### Crystals that contain aluminium: formation energy and volume per atom

The table below lists 10 crystals that contain aluminium with their formation energy and volume per atom, all calculated with MACE-MPA-0 in MACE 0.3.16.

<table>
<tr><th>crystal</th><th>formation energy (eV/atom)</th><th>volume per atom (Å³)</th></tr>
<tr><td>La2ScAl3O9 (Cmmm)</td><td>-3.2998</td><td>10.61</td></tr>
<tr><td>Al2InSb3 (Cm)</td><td>-0.1485</td><td>31.81</td></tr>
<tr><td>AlGaIn4As6 (P3m1)</td><td>-0.2847</td><td>27.64</td></tr>
<tr><td>AlGaSe3 (Cc)</td><td>-0.7309</td><td>25.90</td></tr>
<tr><td>LiAlPI (P6_3mc)</td><td>-0.2222</td><td>26.94</td></tr>
<tr><td>Ti2NbAl9 (C2/m)</td><td>-0.4179</td><td>15.52</td></tr>
<tr><td>Al3Pt2 (P-3m1)</td><td>-0.9887</td><td>16.16</td></tr>
<tr><td>MnZn2Al2Ni3 (P4mm)</td><td>-0.3720</td><td>12.42</td></tr>
<tr><td>Al2InP3 (Cm)</td><td>-0.4817</td><td>22.60</td></tr>
<tr><td>YSc2AlN4 (P2/m)</td><td>-1.5540</td><td>11.64</td></tr>
</table>

For the formation energy, the range runs from -3.2998 eV/atom for La2ScAl3O9 up to -0.1485 eV/atom for Al2InSb3. As a rule of thumb for this table, the larger the volume per atom, the higher the formation energy, although the trend is not strict. One exception is AlGaSe3 compared with MnZn2Al2Ni3: AlGaSe3 has the larger volume per atom of the two (25.90 Å³ against 12.42 Å³), yet its formation energy is lower (-0.7309 eV/atom against -0.3720 eV/atom).